Results for films that contain aluminium: ionisation energy and band gap

Below, the ionisation energy and band gap are listed for 8 films that contain aluminium. These values were obtained from calculations with PBE in CP2K.

```
crystal           crystal structure   film  ionisation energy (eV)  band gap (eV)
AlPO4(001)                     P2_1  9.0 Å                   7.810          3.641
AlBPN(11-20)                   P3m1  6.3 Å                   5.360          1.946
Al5GaN6(10-10)                 P31m  4.7 Å                   5.373          1.910
AlGaCu2O4(010)                 C2/m  7.4 Å                   4.664          0.719
GaAlP2(100)                   P-4m2  5.8 Å                   5.574          0.523
AlInAs2(11-20)                  R3m  6.3 Å                   5.154          0.481
Sc3AlN4(010)                   C2/m  4.7 Å                   3.645          0.444
Al3In2Sb5(11-20)                R3m  6.8 Å                   4.879          0.209
```

Where the band gap is larger, the ionisation energy is mostly higher too. Against this tendency, AlBPN(11-20) has a larger band gap than GaAlP2(100) (1.946 eV against 0.523 eV) and still a lower ionisation energy (5.360 eV against 5.574 eV). The mean ionisation energy is 6.248 eV among the 3 crystals that contain phosphorus and 4.743 eV among the others. The ionisation energy is highest for AlPO4(001) (7.810 eV) and lowest for Sc3AlN4(010) (3.645 eV).